I calculated the band gap and bulk modulus of 9 crystals of three elements with PBE+D3(BJ), using CP2K 2026.2, and the values are collected in the table below.

| crystal | structure | band gap (eV) | bulk modulus (GPa) |
|---|---|---|---|
| Sn2AsP | P4/mmm | 0.0 | 74.2 |
| In2TlP3 | P3m1 | 0.0 | 59.9 |
| BaCdO2 | P4/mmm | 0.0 | 83.9 |
| LaZnCu | Imm2 | 0.0 | 66.2 |
| Hg2SeS | P3m1 | 0.0 | 50.8 |
| LaAlTe3 | P3m1 | 0.4 | 30.8 |
| CsPbF3 | cubic perovskite | 2.8 | 40.9 |
| CsRbI2 | P4/mmm | 3.5 | 12.7 |
| SiGeO4 | C222_1 | 4.1 | 18.2 |

Of all the crystals here, BaCdO2 has the highest bulk modulus, 83.9 GPa, and CsRbI2 the lowest bulk modulus, 12.7 GPa. There is a loose tendency for crystals with a larger band gap to have a lower bulk modulus. One case that goes against this is CsPbF3 and LaAlTe3: CsPbF3 has the larger band gap of the two (2.8 eV against 0.4 eV), yet its bulk modulus of 40.9 GPa is higher than the 30.8 GPa of LaAlTe3.